We begin with a table of 18 crystals of three elements, giving the isotopically pure lattice thermal conductivity at 300 K, density and mean nearest-neighbour distance of each as calculated with PET-OMat-S in the program UPET 0.3.1.

| crystal | lattice thermal conductivity at 300 K, single isotopes (W/(m K)) | density (g/cm³) | mean nearest-neighbour distance (Å) |
|---|---|---|---|
| Al2InN3 (P3m1) | 70.8 | 4.724 | 1.9351 |
| GaBAs2 (P-4m2) | 46.4 | 5.166 | 2.2367 |
| B2PN (P3m1) | 41.1 | 3.140 | 1.7001 |
| GaInP2 (P3m1) | 41.1 | 4.328 | 2.4369 |
| Ga6AsN5 (P31m) | 40.0 | 5.847 | 2.0174 |
| Ga3BAs4 (P-43m) | 26.4 | 5.138 | 2.2847 |
| Ga3B2As5 (R3m) | 17.5 | 5.112 | 2.2576 |
| Hf3GeO8 (Pmmm) | 10.3 | 8.450 | 2.0315 |
| Cd2SeS (P3m1) | 9.7 | 4.980 | 2.6019 |
| Al2Se2S (Imm2) | 9.5 | 3.214 | 2.2991 |
| Ca2SnO4 (Pbam) | 8.3 | 4.625 | 2.1826 |
| ZnCd5S6 (P3m1) | 8.2 | 4.512 | 2.5148 |
| ZnCdSe2 (P-4m2) | 7.1 | 5.235 | 2.5481 |
| YVO4 (I4_1/amd) | 7.0 | 4.103 | 1.8361 |
| Zn3Te2S (P3m1) | 5.2 | 5.075 | 2.5166 |
| Mg2SeS (R-3m) | 4.7 | 3.429 | 2.6660 |
| ZrHf3Se8 (P2/m) | 1.9 | 6.848 | 2.6410 |
| KNaTe (P4/nmm) | 1.1 | 2.928 | 3.2878 |

The isotopically pure lattice thermal conductivity at 300 K and the mean nearest-neighbour distance broadly move in opposite directions: the crystals with a higher isotopically pure lattice thermal conductivity at 300 K are, for the most part, those with a smaller mean nearest-neighbour distance. Compare GaInP2 with YVO4. The isotopically pure lattice thermal conductivity at 300 K of GaInP2 is higher (41.1 W/(m K) against 7.0 W/(m K)), while its mean nearest-neighbour distance is larger (2.4369 Å against 1.8361 Å). The isotopically pure lattice thermal conductivity at 300 K hardly distinguishes ZnCdSe2 (7.1 W/(m K)) from YVO4 (7.0 W/(m K)), yet their mean nearest-neighbour distances differ markedly, at 2.5481 Å and 1.8361 Å.